Substitution energy, change in volume per atom and distance to the site's neighbours computed for chlorine-doped crystals

Calculations with HSE06 in the unnamed plane-wave code yielded the substitution energy, change in volume per atom and distance to the site's neighbours of 10 chlorine-doped crystals, which are listed below.

\begin{tabular}{lrrrrr}
\hline
crystal & crystal structure & defect & substitution energy (eV) & change in volume (\%) & mean distance to neighbours (Å) \\
\hline
Mg3Pb4Se4S3 & R3m & Cl-doped, cell of 42 atoms & -0.1 & -0.12 & 3.01 \\
PdTe & NiAs type & Cl-doped, cell of 32 atoms & 0.3 & -0.46 & 2.88 \\
Mg2GaCuSe4 & I-42m & Cl-doped, cell of 40 atoms & 0.6 & 1.12 & 2.72 \\
BaScCuSe3 & Cmcm & Cl-doped, cell of 36 atoms & 0.7 & 0.06 & 2.80 \\
Ti5Se4 & I4/m & Cl-doped, cell of 27 atoms & 0.9 & -0.80 & 2.56 \\
Si & Cmcm & Cl-doped, cell of 60 atoms & 2.5 & 0.27 & 2.87 \\
Zr4O & R-3 & Cl-doped, cell of 30 atoms & 4.5 & 2.42 & 2.45 \\
CuPN2 & I-42d & Cl-doped, cell of 32 atoms & 5.1 & 6.07 & 2.16 \\
WN & WC type & Cl-doped, cell of 36 atoms & 5.4 & 3.12 & 2.37 \\
AlN & wurtzite & Cl-doped, cell of 72 atoms & 8.7 & 2.42 & 2.39 \\
\hline
\end{tabular}

As a rule, though not without exceptions, crystals whose distance to the site's neighbours is larger have a lower substitution energy. One departure from the trend involves Cl-doped Si and Cl-doped Mg2GaCuSe4: Cl-doped Si has the larger distance to the site's neighbours of the two (2.87 Å versus 2.72 Å) but the higher substitution energy (2.5 eV versus 0.6 eV). The defects considered are in the neutral charge state. Their energies are given for atoms exchanged with the pure elements.